Below are 9 crystals that contain potassium. Their band gaps were computed at the PW91 level with FLEUR. The crystal structures were relaxed beforehand with PBE. One column is not a calculated result. The mean atomic mass follows from the formula of each crystal.

```
crystal                    band gap (eV)  mean atomic mass (u)
KNaInHg (P4/nmm)                    0.00                    94
KTaSe3 (cubic perovskite)           0.00                    91
KI (rock salt)                      3.86                    83
KAg (P4/mmm)                        0.00                    73
KNbSe2 (P6_3/mmc)                   0.67                    72
KBr (rock salt)                     4.33                    60
KNbSO2 (P4mm)                       1.65                    39
KCl (rock salt)                     5.08                    37
KF (rock salt)                      6.03                    29
```

Look at KF 6.03 eV, KCl 5.08 eV, KBr 4.33 eV, KI 3.86 eV. The crystals differ only in one element, which descends its group. The band gap decreases throughout. Compare any two crystals in the table. In most cases, the one with the larger band gap has the lower mean atomic mass. An exception to the trend: KI has a larger band gap than KNbSe2 (3.86 eV against 0.67 eV), but a higher mean atomic mass (83 u against 72 u).